Calculated elastic constant C12 and shear modulus for crystals of three elements

I ran PBEsol calculations in the unnamed plane-wave code on 16 crystals of three elements to get their elastic constant C12 and shear modulus. The table gives the results.

```
crystal               C12 (GPa)  shear modulus (GPa)
VFeSb (half-Heusler)      112.5                 64.3
SrGa2Au3 (P6/mmm)          63.5                 29.1
ZrMoN2 (P312)             234.6                168.0
Cs2WI6 (Fm-3m)              9.9                  6.6
AlIn3N4 (R-3m)            134.7                110.7
Al3Ru4Mo (I4/mmm)         160.7                119.1
Al5Co4Pt (P4/mmm)          94.8                110.4
MgMnF6 (Fm-3m)             25.1                 40.3
AgGaS2 (P3m1)              60.8                 25.5
ZrPd7As2 (I4/mmm)         134.1                 45.8
VWN2 (P-3m1)              249.8                245.8
Ce3ZrO8 (P4/mmm)          187.3                 83.9
Mg2TiO4 (spinel)          114.0                 82.3
YFe2Si2 (I4/mmm)           93.4                 87.5
TaCu3Te4 (P-43m)           20.5                 23.9
Nb2Co3Mo (R-3m)           157.6                111.4
```

The elastic constant C12 ranges from 9.9 GPa for Cs2WI6 to 249.8 GPa for VWN2. Where the elastic constant C12 is higher, the shear modulus tends to be higher too, with some exceptions.

Compare ZrPd7As2 with YFe2Si2: the first has the higher elastic constant C12 (134.1 GPa against 93.4 GPa) and still the lower shear modulus (45.8 GPa against 87.5 GPa). Averaged over the 3 crystals that contain nitrogen, the elastic constant C12 is 206.4 GPa. For the rest it is 94.9 GPa.